### Crystals that contain germanium and their effective electron mass, bulk modulus and shear modulus

For 8 crystals that contain germanium, the effective electron mass, bulk modulus and shear modulus were calculated with GFN1-xTB using tblite and are given below.

```
crystal        structure  electron mass (mₑ)  bulk modulus (GPa)  shear modulus (GPa)
GeC7               P-43m                 0.6                 383               280.68
SiGe                  Cm                 0.3                  77                40.19
GeC             wurtzite                 0.3                 160               109.14
SiGeC14             Imm2                 0.7                 380               258.56
ZrSi4GeN8           C2/m                 0.4                 218               138.07
Si9GePb2C12         P3m1                 0.5                 186               116.69
GeC                 R-3m                 0.2                 146                93.36
GeC          zinc blende                 0.4                 159               108.51
```

A general tendency is observed for the bulk modulus and the effective electron mass to rise together. The tendency is not followed by GeC7 and SiGeC14. Although the bulk modulus of GeC7 is higher (383 GPa against 380 GPa), its effective electron mass is smaller than that of SiGeC14 (0.6 mₑ against 0.7 mₑ). The largest effective electron mass in the table is found for SiGeC14 (0.7 mₑ), the smallest for GeC (R-3m) (0.2 mₑ).